**Table of elastic constant C33, elastic constant C44 and elastic constant C13 for crystals of space group P6_3/mmc**

The table below lists the elastic constant C33, elastic constant C44 and elastic constant C13 of 12 crystals of space group P6_3/mmc, all calculated with SevenNet-0 in SevenNet 0.13.0.

```
crystal,C33 (GPa),C44 (GPa),C13 (GPa)
Na2Te,27.6,10,10
Na2Se,30.9,14,14
Na2S,32.3,17,18
CuInS2,200.6,4,42
KLaO2,186.1,12,47
In3Co,122.2,13,51
LaCuO2,182.2,11,71
LiTaO2,280.4,42,76
YInCd2O5,160.7,28,86
Zn3Pt2,187.9,39,107
Pd2Si,232.6,36,139
WMo2N,331.0,46,215
```

The highest elastic constant C33 belongs to WMo2N (331.0 GPa), the lowest to Na2Te (27.6 GPa). There is a rough trend. A higher elastic constant C33 usually comes with a higher elastic constant C13. Compare CuInS2 and YInCd2O5: CuInS2 has an elastic constant C33 of 200.6 GPa and YInCd2O5 one of 160.7 GPa, so CuInS2 has the higher elastic constant C33. Its elastic constant C13 is lower, though: 42 GPa for CuInS2, 86 GPa for YInCd2O5. The series Na2S 32.3 GPa, Na2Se 30.9 GPa, Na2Te 27.6 GPa swaps one element for the next one down the group, and the elastic constant C33 drops every time. Averaged over the 3 crystals that contain sodium, the elastic constant C33 is 30.3 GPa. For the rest it is 209.3 GPa.